### Computed density and Poisson's ratio of crystals of space group P-43m that contain carbon

This table covers 9 crystals of space group P-43m that contain carbon. The density and Poisson's ratio shown for each were calculated with PET-OMat-S, with UPET 0.3.1 as the code.

| crystal | density (g/cm³) | Poisson's ratio |
|---|---|---|
| W3SiC4 | 10.478 | 0.410 |
| Ta3SiC4 | 9.649 | 0.372 |
| WSi3C4 | 5.798 | 0.287 |
| Ge5C3 | 5.631 | 0.213 |
| GeC7 | 4.508 | 0.146 |
| Si4Ge3C | 3.853 | 0.266 |
| Si4GeC3 | 3.567 | 0.206 |
| Si3C5 | 3.229 | 0.154 |
| Si5C3 | 2.883 | 0.191 |

Crystals with a higher Poisson's ratio tend to have a higher density as well, though not in every case. The trend does not hold for Si4GeC3 and GeC7. The Poisson's ratio is 0.206 for Si4GeC3 and 0.146 for GeC7, while the density is 3.567 g/cm³ for Si4GeC3, which is lower than the 4.508 g/cm³ of GeC7. The density is highest for W3SiC4 (10.478 g/cm³) and lowest for Si5C3 (2.883 g/cm³).